10 films with (100) faces that contain arsenic. Columns: band gap and electron affinity. Values calculated with HSE06@PBE, run in GPAW 26.7.0. Geometry from a prior relaxation with r2SCAN.

| crystal | crystal structure | film | band gap (eV) | electron affinity (eV) |
|---|---|---|---|---|
| AlGa4As5(100) | Imm2 | 6.0 Å | 0.88 | 4.597 |
| Ga5As2P3(100) | C2 | 4.4 Å | 0.47 | 4.545 |
| AlInAsP(100) | Pmn2_1 | 6.1 Å | 1.29 | 4.508 |
| Ga6Sb2AsP3(100) | C2 | 6.1 Å | 1.04 | 4.469 |
| AlGa2As3(100) | Imm2 | 10.0 Å | 1.40 | 4.043 |
| Al2GaSb2As(100) | Imm2 | 10.7 Å | 1.30 | 3.945 |
| GaAlAs2(100) | Pmn2_1 | 8.1 Å | 1.75 | 3.812 |
| Al2B3As5(100) | C2 | 12.4 Å | 1.42 | 3.475 |
| Ga5As4P(100) | Imm2 | 4.0 Å | 2.34 | 3.381 |
| AlIn2As3(100) | I-4m2 | 4.2 Å | 2.23 | 3.327 |

Ga5As4P(100) has the largest band gap in the table, 2.34 eV. Ga5As2P3(100) has the smallest, 0.47 eV. Crystals with a larger band gap mostly have a smaller electron affinity. AlGa4As5(100) vs Ga5As2P3(100): the band gap of AlGa4As5(100) is larger (0.88 eV vs 0.47 eV), its electron affinity larger (4.597 eV vs 4.545 eV). Contrary to the trend.